Change in volume per atom and distance to the site's neighbours in a set of point defects in crystals that contain molybdenum

In this example we look at 8 point defects in crystals that contain molybdenum. For each of them the table gives the change in volume per atom and distance to the site's neighbours, all calculated with SevenNet-l3i5 using SevenNet.

| crystal | crystal structure | defect | change in volume (%) | mean distance to neighbours (Å) |
|---|---|---|---|---|
| MoSi4C5 | P3m1 | Ga-doped, cell of 40 atoms | 1.199 | 2.0212 |
| Ti2Mo2SiC3 | P6_3/mmc | 25% Hf | 2.726 | 2.2772 |
| VMoB4 | Pmmm | Ti-doped, cell of 24 atoms | 0.806 | 2.3650 |
| V3Co4MoSi4 | P-43m | 12.5% Ga | 0.511 | 2.4278 |
| MoSi2 | I4/mmm | V-doped, cell of 27 atoms | −0.664 | 2.6093 |
| MoGe2 | I4/mmm | Ti-doped, +1% biaxial strain in the (001) plane, cell of 27 atoms | 0.602 | 2.7765 |
| TiAl6Mo | P4/mmm | Ge-doped, cell of 32 atoms | 0.127 | 2.7953 |
| Ta2NbMo4 | Fmm2 | 12.5% W | 0.040 | 2.9664 |

If we sort the table by distance to the site's neighbours, Ta2NbMo4 with 12.5% W comes out on top with 2.9664 Å, and Ga-doped MoSi4C5 sits at the bottom with 2.0212 Å. The distance to the site's neighbours and the change in volume per atom generally move in opposite directions here: where the distance to the site's neighbours is larger, the change in volume per atom is usually smaller.

The comparison of Ge-doped TiAl6Mo with V-doped MoSi2 goes against the trend. Although Ge-doped TiAl6Mo has the larger distance to the site's neighbours of the two, 2.7953 Å rather than 2.6093 Å, its change in volume per atom is larger: 0.127 % against −0.664 %. It can also help to split the table into groups. The 4 crystals that contain silicon have a mean distance to the site's neighbours of 2.3339 Å, while the rest have a mean of 2.7258 Å.